## Shear modulus, longitudinal speed of sound, formation energy and bulk modulus for a set of crystals that contain silver

Calculations with PET-MAD-S 1.6, performed in UPET 0.3.1, yield the shear modulus, longitudinal speed of sound, formation energy and bulk modulus of the 13 crystals that contain silver listed below.

| crystal | structure | shear modulus (GPa) | longitudinal speed of sound (km/s) | formation energy (eV/atom) | bulk modulus (GPa) |
|---|---|---|---|---|---|
| CaAg2S2 | P-3m1 | 21.7 | 4.2 | −1.0580 | 61 |
| Sc3AgN | Pm-3m | 68.7 | 6.5 | −1.0747 | 119 |
| NaAgAs | P6_3/mmc | 22.3 | 3.8 | −0.2073 | 55 |
| Mg2AlAgS4 | Ama2 | 20.3 | 5.5 | −1.2765 | 63 |
| Ag3Pd | Cu3Au type | 30.8 | 3.6 | −0.0579 | 100 |
| Cu2AgPt | Pmm2 | 44.9 | 4.0 | −0.0079 | 141 |
| LiAgCl2 | Pmmn | 14.2 | 3.8 | −1.3530 | 39 |
| MgCd2Ag3 | P-3m1 | 18.5 | 3.3 | −0.1194 | 71 |
| In2CuAg | Pmm2 | 20.1 | 3.3 | 0.0794 | 66 |
| Li2AlAg | F-43m | 27.2 | 4.6 | −0.2307 | 47 |
| YAgS2 | P-42_1m | 33.1 | 4.8 | −1.6019 | 70 |
| NaScAg2As2 | P-62m | 30.2 | 4.1 | −0.6332 | 61 |
| Cu2AgAu | I4/mmm | 37.0 | 3.7 | 0.0180 | 124 |

The bulk modulus and the shear modulus tend to rise together across the table. An exception is MgCd2Ag3 compared with Li2AlAg. Although MgCd2Ag3 has the higher bulk modulus, 71 GPa against 47 GPa, its shear modulus of 18.5 GPa is lower than the 27.2 GPa of Li2AlAg.